Films with (110) faces that contain tellurium: mean nearest-neighbour distance and minimum direct gap

The numbers in this table are calculated, not measured: mean nearest-neighbour distance and minimum direct gap for 10 films with (110) faces that contain tellurium, from LDA runs in SIESTA.

| crystal | crystal structure | film | mean nearest-neighbour distance (Å) | minimum direct gap (eV) |
|---|---|---|---|---|
| Cd2TeS(110) | – | 9 Å, S at the surface | 2.57 | 1.075 |
| ZnTe(110) | zinc blende | 8.7 Å | 2.59 | 2.079 |
| Hg3TeSe2(110) | – | 7 Å, Se at the surface | 2.69 | 0.725 |
| CdTe(110) | – | 9 Å, Te at the surface | 2.75 | 1.569 |
| HgTe(110) | – | 7 Å, Te at the surface | 2.78 | 1.124 |
| Na2Te(110) | antifluorite | 10.2 Å | 3.02 | 2.292 |
| CaTe(110) | rock salt | 20.0 Å | 3.07 | 1.302 |
| SrPbTe2(110) | – | 9 Å, Pb at the surface | 3.11 | 0.979 |
| SrTe(110) | – | 9 Å, Sr at the surface | 3.18 | 2.048 |
| BaSrTe2(110) | – | 9 Å, Ba at the surface | 3.26 | 1.997 |

Of all crystals in the table, BaSrTe2(110) has the largest mean nearest-neighbour distance (3.26 Å) and Cd2TeS(110) the smallest mean nearest-neighbour distance (2.57 Å). Knowing the mean nearest-neighbour distance here doesn't tell you much about the minimum direct gap. Cd2TeS(110) and ZnTe(110) sit side by side in mean nearest-neighbour distance, at 2.57 Å and 2.59 Å, but come apart in minimum direct gap, at 1.075 eV and 2.079 eV.